In this experiment 7 crystals of space group Pmm2 that contain oxygen were calculated with PBEsol in VASP, and their electronic permittivity and volume per atom are set out below. The mean atomic mass is not a calculated result. It follows directly from the chemical formula.

| crystal | electronic relative permittivity | volume per atom (Å³) | mean atomic mass (u) |
|---|---|---|---|
| CaZr2PbO6 | 5.175 | 14.203 | 52.6 |
| ZrTiPb2O6 | 6.537 | 13.583 | 64.9 |
| ScTaPb2O6 | 6.431 | 13.591 | 73.6 |
| Sr2HfTiO6 | 5.024 | 12.910 | 49.8 |
| BaCaZr2O6 | 4.655 | 14.400 | 45.6 |
| Ba2ZrTiO6 | 5.394 | 13.846 | 51.0 |
| Ca2ScNbO6 | 4.640 | 13.094 | 31.4 |

- The largest volume per atom belongs to BaCaZr2O6 (14.400 Å³) and the smallest to Sr2HfTiO6 (12.910 Å³).
- The volume per atom and the mean atomic mass show no evident connection here.
- Averaged over the 4 crystals that contain zirconium, the volume per atom is 14.008 Å³, against 13.198 Å³ for the others.

Calculations of this kind do not show whether all of these crystals can be made, and some of them exist only on paper.